# Crystals that contain nickel: density of states near the Fermi level and degree of spin polarisation near the Fermi level

Calculations with PBE in SIESTA 5.4.2 supply the density of states near the Fermi level and degree of spin polarisation near the Fermi level of the 9 crystals that contain nickel shown below.

\begin{tabular}{lrrr}
\hline
crystal & structure & DOS within 0.2 eV of the Fermi level (states/eV per atom) & degree of spin polarisation (\%) \\
\hline
Co3Ni3Cu2 & P-4m2 & 1.37 & 74.28 \\
Ni3Pt & Cmmm & 1.62 & 73.29 \\
CoNiPdPt & P4mm & 1.18 & 67.89 \\
Fe2NiPt & P3m1 & 1.01 & 65.02 \\
MnNi6Pd & P4/mmm & 1.32 & 53.28 \\
MnFeNi & I4mm & 1.35 & 50.99 \\
Fe4Ni3Pt & P4/mmm & 0.66 & 49.12 \\
MnFeNi5Pd & Amm2 & 0.68 & 47.32 \\
Ca2Ni3O5 & Immm & 0.42 & 30.40 \\
\hline
\end{tabular}

Of the crystals in the table, Ni3Pt has the highest density of states near the Fermi level, at 1.62 states/eV per atom, and Ca2Ni3O5 the lowest, at 0.42 states/eV per atom. A tendency is apparent: the degree of spin polarisation near the Fermi level is mostly higher in those crystals where the density of states near the Fermi level is higher. An exception is found in MnFeNi and CoNiPdPt. The density of states near the Fermi level of MnFeNi is higher (1.35 states/eV per atom against 1.18 states/eV per atom), but its degree of spin polarisation near the Fermi level, at 50.99 %, is lower than that of CoNiPdPt, at 67.89 %. Co3Ni3Cu2 and MnFeNi have nearly the same density of states near the Fermi level (1.37 states/eV per atom and 1.35 states/eV per atom) but clearly different values of degree of spin polarisation near the Fermi level (74.28 % and 50.99 %).